**Calculated density of states near the Fermi level and mean nearest-neighbour distance of crystals that contain tin**

In GPAW, with PBEsol, the density of states near the Fermi level and mean nearest-neighbour distance were calculated for 11 crystals that contain tin, and the table reports the results. From the formula alone follows the mean atomic mass, which is therefore not a calculated quantity.

| crystal | structure | DOS within 0.2 eV of the Fermi level (states/eV per atom) | mean nearest-neighbour distance (Å) | mean atomic mass (u) |
|---|---|---|---|---|
| Ag2AuSn | P3m1 | 0.30 | 2.885 | 132.9 |
| GeSn2Pb | I2_12_12_1 | 0.14 | 2.733 | 129.3 |
| Ge2SnTe2Se | P-3m1 | 0.03 | 2.910 | 99.7 |
| GeSn | P-3m1 | 0.24 | 2.611 | 95.7 |
| LiScAuSn | F-43m | 0.53 | 2.866 | 91.9 |
| MnCu2SnSe4 | I-42m | 0.22 | 2.428 | 77.1 |
| CaLiSn2 | F-43m | 0.46 | 3.205 | 71.1 |
| RbLaSn2S6 | P4/mmm | 0.18 | 2.685 | 65.4 |
| TiSn2BiO6 | Fm-3m | 0.20 | 2.153 | 59.0 |
| CoNiSnS4 | Cm | 0.40 | 2.238 | 52.1 |
| SnH2 | I4/mmm | 0.23 | 2.274 | 40.2 |

Of all entries, CaLiSn2 shows the largest mean nearest-neighbour distance and TiSn2BiO6 the smallest, with 3.205 Å and 2.153 Å respectively. Crystals with a larger mean nearest-neighbour distance mostly have a higher mean atomic mass as well. Compare CaLiSn2 and GeSn2Pb. Although the mean nearest-neighbour distance of CaLiSn2 is larger (3.205 Å against 2.733 Å), its mean atomic mass (71.1 u) is lower than the 129.3 u of GeSn2Pb. Nearly equal in mean nearest-neighbour distance, at 2.885 Å and 2.866 Å, Ag2AuSn and LiScAuSn still differ clearly in mean atomic mass, at 132.9 u and 91.9 u.

Some of these crystals exist only on paper, and calculations like these do not tell whether all of them can be made.